**Maximum atomic spin moment, maximum shift of a host atom and gap between filled and empty levels for point defects in crystals that contain chromium**

The table below lists the maximum atomic spin moment, maximum shift of a host atom and gap between filled and empty levels of 12 point defects in crystals that contain chromium, all calculated with PBE in the unnamed plane-wave code.

| crystal | crystal structure | defect | max. spin moment of an atom (μB) | max. shift of a host atom (Å) | gap between filled and empty levels (eV) |
|---|---|---|---|---|---|
| CaCrO4 | I4_1/amd | Ca vacancy, cell of 35 atoms | 0.1 | 0.1 | 0.000 |
| Cr2CdS4 | spinel | Cr-on-Cd antisite, cell of 28 atoms | 3.2 | 0.1 | 0.000 |
| Cr4AlCuS8 | F-43m | Cr vacancy, cell of 27 atoms | 2.6 | 0.2 | 0.000 |
| ZnCr2O4 | I4_1/amd | O vacancy, cell of 27 atoms | 2.4 | 0.4 | 0.827 |
| KCrP2S7 | C2 | S vacancy (site 4 of 4), cell of 32 atoms | 2.6 | 0.4 | 1.093 |
| KCrO2 | C2/m | H interstitial, cell of 33 atoms | 2.5 | 0.5 | 0.859 |
| NaLiCr2O4 | P-1 | H interstitial, cell of 33 atoms | 2.7 | 0.5 | 0.082 |
| CrAl3Cd2S8 | R-3m | N interstitial, cell of 29 atoms | 2.6 | 0.6 | 0.731 |
| CrPb2O5 | C2/m | Pb interstitial, cell of 33 atoms | 0.4 | 0.7 | 0.000 |
| LiCrSi2O6 | C2/c | Si vacancy, cell of 39 atoms | 2.2 | 1.8 | 0.129 |
| CrAgSe2 | R3m | F interstitial, +1% biaxial strain in the (0001) plane, cell of 29 atoms | 2.8 | 1.9 | 0.000 |
| CrAgTe2 | R3m | C interstitial, cell of 29 atoms | 3.0 | 2.6 | 0.118 |

For this set, the maximum shift of a host atom and the gap between filled and empty levels appear to be unrelated.